We calculated the minimum direct gaps of 11 crystals of four elements with PBE, using Quantum ESPRESSO 7.5, and collected the results in this table. The mean atomic mass column comes straight from the chemical formula, not from the calculations.

\begin{tabular}{lrrr}
\hline
crystal & structure & mean atomic mass (u) & minimum direct gap (eV) \\
\hline
Ba3CaNb2O9 & P-3m1 & 52.1 & 2.937 \\
K2TiPbO4 & I-4m2 & 49.7 & 0.940 \\
Ca2ScNbO6 & P4/mmm & 31.4 & 1.481 \\
Sc2AlGa2N5 & I4mm & 32.6 & 0.419 \\
YTl2AuCl6 & Fm-3m & 90.7 & 2.522 \\
HfTiPb2O6 & Pmm2 & 73.7 & 2.431 \\
Sc2AlIn3N6 & Cm & 45.4 & 1.287 \\
YScGaN3 & Pmmm & 40.9 & 0.900 \\
GaInCu2O4 & Pmma & 47.0 & 0.397 \\
Ca3Ti2SnO9 & Amm2 & 31.9 & 3.078 \\
Mg2ZrTiS6 & R3 & 38.0 & 1.395 \\
\hline
\end{tabular}

Sorting by mean atomic mass doesn't bring the minimum direct gap into any clear order here. For the 3 crystals that contain gallium, the mean minimum direct gap comes to 0.572 eV. The remaining crystals average 2.009 eV. The largest minimum direct gap in the table belongs to Ca3Ti2SnO9, at 3.078 eV, and the smallest minimum direct gap belongs to GaInCu2O4, at 0.397 eV. Compare Ca2ScNbO6 and Ca3Ti2SnO9: almost the same mean atomic mass, at 31.4 u and 31.9 u, but a minimum direct gap of 1.481 eV against 3.078 eV.